Below you find the effective hole mass, effective electron mass and band gap of 8 crystals that contain hafnium. None of these values were measured. They were calculated with r2SCAN+rVV10 in VASP 6.6.1. The crystal structures were relaxed before these calculations. This was done with another method, PBEsol.

| crystal | structure | hole mass (mₑ) | electron mass (mₑ) | band gap (eV) |
|---|---|---|---|---|
| HfSO | P2_13 | 0.61 | 0.911 | 3.2 |
| HfSnO4 | P2_1/m | 1.97 | 0.434 | 3.3 |
| ZrHf2SnO8 | Pmmm | 1.79 | 0.441 | 3.1 |
| HfTiSi2O8 | Imm2 | 1.66 | 2.144 | 2.3 |
| Hf3GeO8 | Immm | 1.79 | 0.569 | 2.8 |
| HfO2 | rutile | 1.91 | 0.752 | 4.5 |
| Hf3SnO8 | Immm | 1.81 | 0.525 | 3.3 |
| Hf3Si3N8 | R3 | 1.54 | 1.064 | 3.2 |

A pattern appears when we sort by effective hole mass. As the effective hole mass becomes larger, the effective electron mass mostly becomes smaller. Some crystals may break the pattern. The trend has exceptions, and HfO2 and ZrHf2SnO8 are one example. HfO2 has a larger effective hole mass than ZrHf2SnO8 (1.91 mₑ versus 1.79 mₑ). Still, the effective electron mass of HfO2 is larger (0.752 mₑ versus 0.441 mₑ). The same kind of exception appears with HfTiSi2O8 and HfSO. With 1.66 mₑ, HfTiSi2O8 has the larger effective hole mass of the two, since HfSO has 0.61 mₑ. Its effective electron mass, however, is larger. It is 2.144 mₑ for HfTiSi2O8 and 0.911 mₑ for HfSO.